**Crystals that contain silver compared by volume per atom, formation energy and density**

This entry covers 9 crystals that contain silver. Their volume per atom, formation energy and density come from PET-MAD-S 1.6 calculations run in UPET 0.3.1. The mean atomic mass needs no calculation, since the formula alone fixes it.

| crystal | structure | mean atomic mass (u) | volume per atom (Å³) | formation energy (eV/atom) | density (g/cm³) |
|---|---|---|---|---|---|
| Rb2TaAgS4 | Fddd | 73.50 | 30.09 | -1.2632 | 4.1 |
| Li4AgI5 | R-3m | 77.01 | 27.31 | -1.2801 | 4.7 |
| Ag2HgSiTeSe3 | Cm | 101.12 | 27.14 | -0.2664 | 6.2 |
| SrAg4SbP | R3m | 95.98 | 21.86 | -0.3338 | 7.3 |
| In2Ag7Au2Sn | Amm2 | 124.78 | 19.12 | 0.0397 | 10.8 |
| Ag12Sn3Sb | Fmm2 | 110.77 | 19.04 | 0.0318 | 9.7 |
| NaYAg5Ir5 | Cmm2 | 134.36 | 18.68 | 0.1498 | 11.9 |
| V3Ag2TeS6 | P-62m | 57.38 | 17.85 | -0.8576 | 5.3 |
| AgAu | R-3m | 152.42 | 17.58 | -0.0434 | 14.4 |

Looking at the density, Rb2TaAgS4 is at the low end of the table with 4.1 g/cm³ and AgAu at the high end with 14.4 g/cm³. In general, where the mean atomic mass is higher, the density is higher too, with some exceptions.

It does not hold for Rb2TaAgS4 and V3Ag2TeS6. Here the crystal with the higher mean atomic mass, Rb2TaAgS4 (73.50 u against 57.38 u), is also the one whose density is lower (4.1 g/cm³ against 5.3 g/cm³). Although the atoms in Rb2TaAgS4 weigh more on average than those in V3Ag2TeS6, Rb2TaAgS4 has the lower density. Each atom in Rb2TaAgS4 occupies 30.09 Å³, compared with 17.85 Å³ in V3Ag2TeS6, and because density is mean atomic mass divided by volume per atom, the larger volume decides the matter.